With UPET, the density and volume per atom were computed at the PET-OMAD-S level for 8 crystals that contain gallium, which are collected in the following table.

| crystal | structure | density (g/cm³) | volume per atom (Å³) |
|---|---|---|---|
| Sc2Al3GaN6 | C2/m | 4.75 | 9.46 |
| Sc3Ga2InN6 | C2/c | 6.04 | 10.85 |
| Ti3GaC2 | P6_3/mmc | 5.38 | 12.22 |
| V3Ga | Pm-3n | 7.02 | 13.15 |
| ScZrGa2 | Pmmm | 6.34 | 18.04 |
| SrTiGa2Pt2 | Imm2 | 9.67 | 19.03 |
| GaIn | Aem2 | 6.50 | 23.57 |
| GaInTl2Se4 | P2/m | 7.51 | 25.13 |

At the upper end of the range of volume per atom lies GaInTl2Se4 with 25.13 Å³. At the lower end lies Sc2Al3GaN6 with 9.46 Å³. A tendency is seen for the volume per atom to be larger where the density is higher. One deviation is found for Sc3Ga2InN6 and Ti3GaC2. The density is 6.04 g/cm³ for Sc3Ga2InN6 and 5.38 g/cm³ for Ti3GaC2, while the volume per atom is 10.85 Å³ and 12.22 Å³, so the volume per atom of Sc3Ga2InN6 is smaller despite its higher density. Mean atomic mass (in u) divided by volume per atom (in Å³) gives the density once the result is multiplied by 1.6605, which yields g/cm³. A mean volume per atom of 12.78 Å³ is obtained for the 3 crystals that contain scandium, compared with 18.62 Å³ for the others.